### Results for sheets that contain tellurium: electron affinity, band gap and ionisation energy

The table lists the electron affinity, band gap and ionisation energy of 7 sheets that contain tellurium, calculated with HSE06 in VASP 6.6.1. Structural relaxation had been done earlier with PBEsol, and those structures were used as input.

```
crystal        electron affinity (eV)  band gap (eV)  ionisation energy (eV)
Zr8TeSe3S12                      5.03           1.17                    6.20
Pt3TeSe3S2                       4.13           2.01                    6.14
BaSb2Te4                         4.35           1.27                    5.62
Sc2Te3                           4.47           1.14                    5.61
PbSb2Te4                         4.18           1.15                    5.33
GeSnSb4Te4Se4                    4.57           0.51                    5.08
Sn4TeSe3                         3.24           0.97                    4.21
```

A higher ionisation energy generally went together with a larger band gap. Against this tendency, the band gap of Zr8TeSe3S12 (1.17 eV) was smaller than that of Pt3TeSe3S2 (2.01 eV), even though its ionisation energy was higher (6.20 eV against 6.14 eV). Zr8TeSe3S12 and Pt3TeSe3S2 had nearly the same ionisation energy (6.20 eV and 6.14 eV), but their band gap differed clearly (1.17 eV against 2.01 eV).